The table lists the density and volume per atom of 14 crystals with the Heusler structure, calculated with PBE in Quantum ESPRESSO. The mean atomic mass followed from the formula and was not part of the calculated results.

| crystal | density (g/cm³) | mean atomic mass (u) | volume per atom (Å³) |
|---|---|---|---|
| TiHgPt2 | 15.66 | 159.7 | 16.93 |
| Cd2RhW | 12.31 | 127.9 | 17.26 |
| TaNbMo2 | 11.51 | 116.4 | 16.79 |
| TiNi2Au | 11.00 | 90.6 | 13.67 |
| MnPd2Sb | 9.54 | 97.4 | 16.96 |
| FeCoNi2 | 8.52 | 58.0 | 11.31 |
| LiAl2Ir | 7.63 | 63.3 | 13.78 |
| FeCo2Si | 7.52 | 50.4 | 11.14 |
| Y2ZnHg | 7.51 | 110.9 | 24.53 |
| AlNiCu2 | 7.29 | 53.2 | 12.12 |
| TiAlCo2 | 6.46 | 48.2 | 12.38 |
| TiAlNi2 | 6.23 | 48.1 | 12.82 |
| MnAlGa2 | 5.58 | 55.3 | 16.47 |
| TiAl2Ni | 4.69 | 40.1 | 14.20 |

The largest volume per atom was found for Y2ZnHg, at 24.53 Å³. The smallest volume per atom belonged to FeCo2Si, at 11.14 Å³. Crystals with a higher mean atomic mass mostly had a larger volume per atom as well. One exception was FeCoNi2: its mean atomic mass was higher than that of TiAl2Ni (58.0 u against 40.1 u), yet its volume per atom was smaller (11.31 Å³ against 14.20 Å³). Of the entries, 3 contain cobalt. Their mean volume per atom was 11.61 Å³, compared with 15.96 Å³ for the others. Slightly too large volumes, and therefore slightly too low densities, are usual for PBE.